Below are ionisation energy, mean nearest-neighbour distance and minimum direct gap for 17 films that contain arsenic. All numbers come from r2SCAN calculations run in VASP.

| crystal | crystal structure | film | ionisation energy (eV) | mean nearest-neighbour distance (Å) | minimum direct gap (eV) |
|---|---|---|---|---|---|
| AlIn2SbAs2(11-20) | P3m1 | 6.5 Å | 5.2 | 2.590 | 0.7 |
| GaIn4As5(100) | I-4 | 19.0 Å | 4.8 | 2.581 | 1.0 |
| ZnSnAs2(110) | I-42d | 8.3 Å | 5.1 | 2.485 | 1.0 |
| Al2B3As5(100) | C2 | 12.4 Å | 4.8 | 2.171 | 1.1 |
| In3As2P(100) | Imm2 | 6.4 Å | 5.2 | 2.576 | 1.2 |
| Al2SbAs(11-20) | P3m1 | 12.5 Å | 5.1 | 2.495 | 1.5 |
| Ga2In3As3P2(11-20) | R3m | 8.3 Å | 5.3 | 2.474 | 1.5 |
| LuZnCuAs2(11-20) | P3m1 | 4.0 Å | 4.7 | 2.479 | 1.6 |
| Ga2InSbAs2(11-20) | P3m1 | 4.3 Å | 5.3 | 2.479 | 1.8 |
| Al3As2P(110) | – | 12 Å, P at the surface | 5.6 | 2.393 | 1.9 |
| Al5As3P2(100) | I-4m2 | 7.9 Å | 5.7 | 2.374 | 2.0 |
| AlGa4As5(11-20) | R3m | 4.0 Å | 5.6 | 2.389 | 2.2 |
| AlInAs2(11-20) | R3m | 4.2 Å | 5.7 | 2.449 | 2.2 |
| Al2AsP(100) | Pmn2_1 | 9.8 Å | 5.9 | 2.359 | 2.2 |
| Al5SbAs3P(11-20) | R3m | 4.0 Å | 5.9 | 2.385 | 2.3 |
| Ga4CdAs4S(11-20) | R3m | 4.0 Å | 5.6 | 2.369 | 2.3 |
| Al2GaAsP2(11-20) | P3m1 | 3.9 Å | 6.0 | 2.303 | 2.5 |

Broadly, where the ionisation energy is higher, the minimum direct gap is larger too. Compare AlIn2SbAs2(11-20) with LuZnCuAs2(11-20). The ionisation energy of AlIn2SbAs2(11-20) is 5.2 eV, that of LuZnCuAs2(11-20) 4.7 eV, and yet the minimum direct gap of AlIn2SbAs2(11-20) (0.7 eV) is smaller than that of LuZnCuAs2(11-20) (1.6 eV).